**Mean nearest-neighbour distance, longitudinal speed of sound and Young's modulus of crystals that contain nitrogen**

Below are mean nearest-neighbour distance, longitudinal speed of sound and Young's modulus for 7 crystals that contain nitrogen. All numbers come from LDA calculations run in GPAW.

```json
[
  {"crystal": "ScAlInN3", "structure": "P3m1", "mean nearest-neighbour distance (Å)": 2.15, "longitudinal speed of sound (km/s)": 8.208, "Young's modulus (GPa)": 341.21},
  {"crystal": "HfTiN2", "structure": "P4/mmm", "mean nearest-neighbour distance (Å)": 2.17, "longitudinal speed of sound (km/s)": 7.396, "Young's modulus (GPa)": 474.54},
  {"crystal": "ZrTaCN", "structure": "P4/mmm", "mean nearest-neighbour distance (Å)": 2.23, "longitudinal speed of sound (km/s)": 7.279, "Young's modulus (GPa)": 505.64},
  {"crystal": "TiIn3N4", "structure": "Pm-3m", "mean nearest-neighbour distance (Å)": 2.26, "longitudinal speed of sound (km/s)": 6.363, "Young's modulus (GPa)": 241.29},
  {"crystal": "Zr4PN3", "structure": "Pm-3m", "mean nearest-neighbour distance (Å)": 2.36, "longitudinal speed of sound (km/s)": 7.713, "Young's modulus (GPa)": 346.02},
  {"crystal": "Ca3SbN", "structure": "Pm-3m", "mean nearest-neighbour distance (Å)": 2.57, "longitudinal speed of sound (km/s)": 6.035, "Young's modulus (GPa)": 133.57},
  {"crystal": "Ca3BiN", "structure": "Pm-3m", "mean nearest-neighbour distance (Å)": 2.59, "longitudinal speed of sound (km/s)": 5.162, "Young's modulus (GPa)": 128.21}
]
```

Broadly, where the mean nearest-neighbour distance is larger, the longitudinal speed of sound is lower. Compare Zr4PN3 with ZrTaCN. The mean nearest-neighbour distance of Zr4PN3 is 2.36 Å, that of ZrTaCN 2.23 Å, and yet the longitudinal speed of sound of Zr4PN3 (7.713 km/s) is higher than that of ZrTaCN (7.279 km/s). At 2.59 Å, the mean nearest-neighbour distance of Ca3BiN is the largest in the set, while ScAlInN3 sits at the bottom with 2.15 Å.